Table: outward shift of the neighbours and maximum shift of a host atom for point defects in crystals that contain zirconium

For 10 point defects in crystals that contain zirconium I calculated the outward shift of the neighbours and maximum shift of a host atom with SevenNet-l3i5, using SevenNet, and the following table sets out the results.

| crystal | crystal structure | defect | mean outward shift of neighbours (Å) | max. shift of a host atom (Å) |
|---|---|---|---|---|
| Ba3Zr2O7 | I4/mmm | O vacancy (site 2 of 3), cell of 23 atoms | 0.07 | 0.07 |
| ZrHf5N6 | P-3m1 | Hf vacancy (site 1 of 3), cell of 35 atoms | 0.13 | 0.14 |
| Na3ZrF8 | Cmcm | Na vacancy (site 2 of 2), cell of 23 atoms | 0.41 | 1.96 |
| Zr3Ge3N8 | R3 | Ge vacancy, cell of 27 atoms | 0.23 | 1.02 |
| ZrO2 | P4_2/nmc | Zr vacancy, cell of 23 atoms | 0.09 | 0.38 |
| ZrHf2TiN4 | C2/m | Zr vacancy, cell of 31 atoms | 0.09 | 0.13 |
| ZrGe5N8 | R-3m | Zr-on-Ge antisite (4-fold site), cell of 28 atoms | 0.14 | 0.21 |
| Zr6CN5 | P2/m | N vacancy (site 3 of 3), cell of 23 atoms | 0.04 | 0.05 |
| ZrHf2TiO8 | Cmmm | Zr-on-Hf antisite, cell of 24 atoms | 0.02 | 0.03 |
| ZrMn2 | cubic Laves | Mn vacancy, cell of 23 atoms | 0.02 | 0.08 |

On the whole, crystals with a larger maximum shift of a host atom also have a larger outward shift of the neighbours, though the rule is not strict. I would point to the Zr vacancy in ZrO2 and the Hf vacancy in ZrHf5N6 as a case that goes against this. Although the Zr vacancy in ZrO2 has the larger maximum shift of a host atom (0.38 Å, compared with 0.14 Å), its outward shift of the neighbours (0.09 Å) is smaller than that of the Hf vacancy in ZrHf5N6 (0.13 Å).